## Calculated band gaps of crystals of space group Fm-3m that contain oxygen

Table contents: band gaps of 7 crystals of space group Fm-3m that contain oxygen, from PBE+rVV10L calculations performed with VASP. Structural relaxation was performed with r2SCAN before the property calculations. Mean atomic masses are derived from the formulae and do not result from the calculations.

```
crystal,mean atomic mass (u),band gap (eV)
ZrHfPb2O6,78,2.4
Sr2HfPbO6,66,2.6
Ba2ZrHfO6,64,3.4
Ca2ZrHfO6,45,3.5
Sr2ZrHfO6,54,3.5
Sr2HfSnO6,57,4.0
Sr2HfGeO6,52,4.6
```

The largest band gap is found for Sr2HfGeO6, the smallest band gap for ZrHfPb2O6. Crystals with a larger band gap tend to have a lower mean atomic mass. Compared with Ca2ZrHfO6, Sr2HfSnO6 has a larger band gap (4.0 eV against 3.5 eV), while its mean atomic mass is higher (57 u against 45 u).

The synthesisability of these crystals is outside the scope of such calculations. Some have not been prepared and are known only theoretically.